Density and volume per atom of crystals that contain lead

We calculate the density and volume per atom of 11 crystals that contain lead with PBE, running SIESTA, and collect the results in this table. The mean atomic mass column needs only the formula of each crystal, not a calculation. Measured volumes are usually slightly smaller than those from PBE, and measured densities slightly higher.

```
crystal,structure,mean atomic mass (u),density (g/cm³),volume per atom (Å³)
Cs2SnPbI5Cl,Pmmm,126.2,4.3,49.27
Mg2Pb2Te3Se,Fmm2,115.6,4.8,39.72
CaGePb,half-Heusler,106.6,5.7,31.34
Na8Al3InPb4,P-6m2,75.5,4.2,29.65
AlPb3,P-6m2,162.1,9.1,29.47
GaHg2PtPb2,R-3m,180.1,11.5,26.05
Li4In2SnPb,R-3m,72.9,5.8,20.71
Li4Zn2SnPb,R-3m,60.6,5.7,17.56
Ca2PbF6,P-3m1,44.6,4.8,15.38
BaZrHfPbO6,Pmm2,71.0,7.9,14.89
ScTaPb2O6,Pmm2,73.6,8.7,14.03
```

The volume per atom ranges from 14.03 Å³ for ScTaPb2O6 to 49.27 Å³ for Cs2SnPbI5Cl. A higher mean atomic mass generally goes with a larger volume per atom in this table. GaHg2PtPb2 and Mg2Pb2Te3Se run against this tendency: GaHg2PtPb2 has the higher mean atomic mass (180.1 u against 115.6 u), yet its volume per atom is smaller (26.05 Å³ against 39.72 Å³). ScTaPb2O6 also breaks the tendency: its mean atomic mass of 73.6 u is higher than the 60.6 u of Li4Zn2SnPb, yet its volume per atom of 14.03 Å³ is smaller than the 17.56 Å³ of Li4Zn2SnPb.